## Computed density and mean nearest-neighbour distance for crystals that contain gold

The table below has 12 crystals that contain gold in it. The columns are density and mean nearest-neighbour distance. None of it is measured. It all comes from PBEsol runs in VASP 6.6.1.

```json
[
  {"crystal": "Cu3Ag3Au2", "structure": "P4mm", "density (g/cm³)": 12.76, "mean nearest-neighbour distance (Å)": 2.6591},
  {"crystal": "Zn4CdAu2Pd", "structure": "R-3m", "density (g/cm³)": 11.85, "mean nearest-neighbour distance (Å)": 2.6365},
  {"crystal": "MnInNiAu", "structure": "P4/nmm", "density (g/cm³)": 11.41, "mean nearest-neighbour distance (Å)": 2.6670},
  {"crystal": "Au3Pd5Sn8", "structure": "Pm", "density (g/cm³)": 10.43, "mean nearest-neighbour distance (Å)": 2.7291},
  {"crystal": "LiAu2N", "structure": "P4/mmm", "density (g/cm³)": 9.99, "mean nearest-neighbour distance (Å)": 2.0372},
  {"crystal": "Fe9AuSn2", "structure": "Cmmm", "density (g/cm³)": 9.98, "mean nearest-neighbour distance (Å)": 2.6182},
  {"crystal": "Cu5AuSn4Bi2", "structure": "Cm", "density (g/cm³)": 9.78, "mean nearest-neighbour distance (Å)": 2.6282},
  {"crystal": "Cu3AuSn4", "structure": "P-3m1", "density (g/cm³)": 9.27, "mean nearest-neighbour distance (Å)": 2.6047},
  {"crystal": "AuPtGe8", "structure": "C222", "density (g/cm³)": 8.94, "mean nearest-neighbour distance (Å)": 2.5976},
  {"crystal": "SrEuAgAuAs2", "structure": "P3m1", "density (g/cm³)": 8.26, "mean nearest-neighbour distance (Å)": 2.7987},
  {"crystal": "Mg5Zn5Au2", "structure": "Pm", "density (g/cm³)": 6.55, "mean nearest-neighbour distance (Å)": 2.7415},
  {"crystal": "InAuAsCl", "structure": "R3m", "density (g/cm³)": 6.28, "mean nearest-neighbour distance (Å)": 2.4506}
]
```

Compare the mean nearest-neighbour distance with the density. There's no clear pattern in this table. Which crystal has the highest density? That's Cu3Ag3Au2, at 12.76 g/cm³. The lowest belongs to InAuAsCl, at 6.28 g/cm³.